Calculated volume per atom and bulk modulus for crystals of space group C2/m that contain oxygen

This entry gives volume per atom and bulk modulus for 14 crystals of space group C2/m that contain oxygen. The values come from MACE-MPA-0 calculations in MACE.

| crystal | volume per atom (Å³) | bulk modulus (GPa) |
|---|---|---|
| Al4GeO8 | 10.21 | 170 |
| Hf2SiGeO8 | 10.67 | 213 |
| Al3Cu2AgO6 | 10.72 | 160 |
| AlGa2Cu3O6 | 11.07 | 142 |
| Zr3Nb2O10 | 11.08 | 250 |
| CaZnO2 | 12.25 | 111 |
| TiZn2SnO6 | 12.65 | 123 |
| Hf3NbO8 | 12.66 | 208 |
| TiRuSb2O6 | 13.06 | 115 |
| MgMoPb2O6 | 13.10 | 130 |
| Mn4CdO8 | 13.24 | 94 |
| Sr2RuPbO6 | 13.80 | 109 |
| InCu7O4 | 14.44 | 66 |
| Ba2RuSnO6 | 14.57 | 118 |

Volume per atom and bulk modulus tend to move in opposite directions. Where the volume per atom is larger, the bulk modulus is mostly lower. MgMoPb2O6 goes against this: its volume per atom is larger than that of CaZnO2 (13.10 Å³ against 12.25 Å³), yet its bulk modulus is higher (130 GPa against 111 GPa). The largest volume per atom is that of Ba2RuSnO6, at 14.57 Å³. The smallest volume per atom is that of Al4GeO8, at 10.21 Å³. AlGa2Cu3O6 and Zr3Nb2O10 have nearly the same volume per atom, 11.07 Å³ and 11.08 Å³. Their bulk modulus differs clearly: 142 GPa for AlGa2Cu3O6, 250 GPa for Zr3Nb2O10. The mean volume per atom is 10.67 Å³ over the 3 crystals that contain aluminium. Over the others it is 12.87 Å³.

Some of these crystals exist only on paper. Calculations of this kind cannot tell which ones can be made.